Calculated mean nearest-neighbour distance and formation energy of crystals of space group R-3m

For each of 8 crystals of space group R-3m, mean nearest-neighbour distance and formation energy are given. These were obtained with r2SCAN, run in VASP 6.6.1.

```
crystal      mean nearest-neighbour distance (Å)  formation energy (eV/atom)
Cs2Pb3Bi                                    3.63                     -0.2956
NbIn                                        2.94                      0.2080
Mg6Sb3As                                    2.73                     -0.4331
Ga4Br7                                      2.57                     -0.8610
Cs4Ni3HgF12                                 2.24                     -2.5151
MgZnS2                                      2.24                     -1.0275
Zr2Ti2CN3                                   2.21                     -1.7322
Hf2Ti2CN3                                   2.20                     -1.7663
```

Where the mean nearest-neighbour distance is larger, the formation energy is usually higher as well. Compare Cs4Ni3HgF12 (mean nearest-neighbour distance 2.24 Å, formation energy -2.5151 eV/atom) with Zr2Ti2CN3 (mean nearest-neighbour distance 2.21 Å, formation energy -1.7322 eV/atom). Cs4Ni3HgF12 has the larger mean nearest-neighbour distance, yet the lower formation energy. NbIn has the highest formation energy in the table, at 0.2080 eV/atom. Cs4Ni3HgF12 has the lowest, at -2.5151 eV/atom.